Here we look at 11 crystals of space group I-4. For each of them the table gives the elastic constant C44 and minimum direct gap, calculated with PBE in VASP.

| crystal | C44 (GPa) | minimum direct gap (eV) |
|---|---|---|
| Si9Ge | 73.37 | 1.26 |
| Al4GaP5 | 61.42 | 2.09 |
| Zn4TeSe2S | 36.27 | 1.15 |
| Li2CdSiS4 | 26.69 | 3.28 |
| AlGaAg2S4 | 26.14 | 1.40 |
| ZnIn2Se4 | 22.14 | 0.97 |
| SnCO4 | 21.09 | 3.23 |
| Li2CdSiSe4 | 21.09 | 2.40 |
| MgZnCd2Te4 | 20.03 | 1.10 |
| AlPO4 | 17.39 | 5.65 |
| Li2CdSiTe4 | 15.60 | 1.73 |

For these crystals the minimum direct gap does not follow the elastic constant C44 in any clear way. The elastic constant C44 of Si9Ge, 73.37 GPa, is the highest in the table, while that of Li2CdSiTe4, 15.60 GPa, is the lowest. The series Li2CdSiS4 26.69 GPa, Li2CdSiSe4 21.09 GPa, Li2CdSiTe4 15.60 GPa differs in a single element, taken further down the same group each time. Along it the elastic constant C44 drops at every step.